Calculated surface energy and mean nearest-neighbour distance of films with (001) faces that contain oxygen

The table lists the surface energy and mean nearest-neighbour distance of 15 films with (001) faces that contain oxygen, calculated with PET-OMAD-S in UPET.

| crystal | crystal structure | film | surface energy (J/m²) | mean nearest-neighbour distance (Å) |
|---|---|---|---|---|
| ZrO2(001) | I4_1/amd | 8.0 Å | 1.207 | 2.0624 |
| Li2O(001) | Pnma | 11.7 Å | 0.642 | 1.9002 |
| ZrSiO4(001) | I4_1/a | 10.5 Å | 1.052 | 1.7350 |
| ZrHfO4(001) | P2_1 | 5.2 Å | 2.223 | 1.9754 |
| MoPbO4(001) | I4_1/a | 9.2 Å | 0.285 | 1.9022 |
| CaSO4(001) | Cmcm | 3.5 Å | 0.405 | 1.6384 |
| NiO(001) | rock salt | 12.3 Å | 0.467 | 1.9688 |
| TaInO4(001) | P2/c | 7.8 Å | 1.488 | 1.9347 |
| MgTa2O6(001) | P4_2/mnm | 4.6 Å | 2.830 | 1.8655 |
| ScTaO4(001) | P2/c | 5.1 Å | 1.309 | 1.8975 |
| MgGeO3(001) | C2/m | 22.9 Å | 1.391 | 1.8003 |
| HfSnO4(001) | P2_1/c | 10.7 Å | 1.454 | 2.0074 |
| Ta2O5(001) | C2/c | 13.4 Å | 1.698 | 1.8789 |
| SnO2(001) | Fd-3m | 4.5 Å | 0.913 | 2.0462 |
| LaNbO4(001) | I4_1/a | 8.6 Å | 0.375 | 1.9544 |

No clear link between the mean nearest-neighbour distance and the surface energy is apparent in these data.